# Calculated substitution energy and change in volume per atom for a set of bismuth-doped crystals

Below are 8 bismuth-doped crystals with their substitution energy and change in volume per atom. The values were calculated with rev-vdW-DF2, using Quantum ESPRESSO.

```
crystal     crystal structure                      defect  substitution energy (eV)  change in volume (%)
Mo2Te2SeS                P3m1  Bi-doped, cell of 24 atoms                      3.70                 4.879
NbWMo2Se8               P-6m2  Bi-doped, cell of 36 atoms                      2.41                 1.317
SnO                    P4/nmm  Bi-doped, cell of 32 atoms                      1.42                −2.014
MoTeSe                 P6_3mc  Bi-doped, cell of 24 atoms                      1.25                −0.523
NbWTe4                  P-6m2  Bi-doped, cell of 24 atoms                      1.20                −0.090
Hf2PtSe4S2               P3m1  Bi-doped, cell of 36 atoms                      1.18                 3.098
TaMoTe2Se2              P-6m2  Bi-doped, cell of 24 atoms                      1.16                −0.415
GeSb2Te3S                 R3m  Bi-doped, cell of 28 atoms                     −0.20                 0.594
```

The substitution energy is highest for Bi-doped Mo2Te2SeS (3.70 eV) and lowest for Bi-doped GeSb2Te3S (−0.20 eV). In this table the change in volume per atom and the substitution energy show no clear relation. Of the crystals, 4 contain molybdenum. Their mean substitution energy is 2.13 eV, that of the others 0.90 eV. The energies given are for neutral defects, and the atoms added or removed are exchanged with the pure elements.